# Results for crystals of space group I4_1/a: lattice parameter a and minimum direct gap

We consider 6 crystals of space group I4_1/a. Their lattice parameter a and minimum direct gap were computed in VASP at the HSE06 level and are listed below. The mean atomic mass depends only on the formula. It is therefore not an outcome of the calculations.

| crystal | mean atomic mass (u) | a (Å) | minimum direct gap (eV) |
|---|---|---|---|
| CaWS4 | 59 | 6.193 | 1.8 |
| CdWS4 | 71 | 5.483 | 2.0 |
| VInO4 | 38 | 4.881 | 3.3 |
| BaMoO4 | 50 | 5.622 | 5.7 |
| ZrGeO4 | 38 | 4.863 | 6.0 |
| SrWO4 | 56 | 5.457 | 6.1 |

The lattice parameter a and the mean atomic mass tend to rise together. Where the lattice parameter a is larger, the mean atomic mass is mostly higher too. Not every pair follows this. CaWS4 has a lattice parameter a of 6.193 Å, and CdWS4 one of 5.483 Å. The mean atomic mass of CaWS4 is lower, however, at 59 u compared with 71 u. A similar lattice parameter a does not imply a similar mean atomic mass. For CdWS4 the values are 5.483 Å and 71 u. For SrWO4 they are 5.457 Å and 56 u. We may divide the table into two groups. The 3 crystals that contain tungsten have a mean lattice parameter a of 5.711 Å. The others have one of 5.122 Å.